Surface energy, ionisation energy, electron affinity and minimum direct gap of films that contain oxygen

The table below lists the surface energy, ionisation energy, electron affinity and minimum direct gap of 8 films that contain oxygen, all calculated with optB88-vdW in SIESTA 5.4.2.

| crystal | crystal structure | film | surface energy (J/m²) | ionisation energy (eV) | electron affinity (eV) | minimum direct gap (eV) |
|---|---|---|---|---|---|---|
| HfO2(010) | P2_12_12 | 5.1 Å | 2.58 | 5.03 | 1.778 | 3.26 |
| ZrO2(001) | I4_1/amd | 13.3 Å | 1.35 | 5.90 | 2.942 | 3.11 |
| ZnO(10-10) | wurtzite | 5.7 Å | 1.25 | 5.95 | 4.377 | 1.57 |
| SiO2(100) | P4_2/mnm | 4.2 Å | 1.57 | 9.07 | 4.678 | 4.42 |
| Rh2O3(0001) | R-3c | 9.2 Å | 1.62 | 5.19 | 4.749 | 0.44 |
| CuAgO(100) | P4_322 | 4.4 Å | 0.90 | 5.40 | 5.148 | 0.25 |
| Cd2SnO4(010) | Pbam | 10.1 Å | 1.17 | 6.16 | 5.541 | 0.62 |
| CdSnO3(100) | C2/m | 17.4 Å | 0.85 | 6.90 | 6.320 | 0.58 |

As a rule, the surface energy falls as the electron affinity rises in this table. The tendency has exceptions, among them Rh2O3(0001) and ZrO2(001). Although the electron affinity of Rh2O3(0001) is larger, at 4.749 eV against 2.942 eV, its surface energy is higher: 1.62 J/m² against 1.35 J/m². HfO2(010) tops the list for surface energy with 2.58 J/m², while CdSnO3(100) comes last with 0.85 J/m².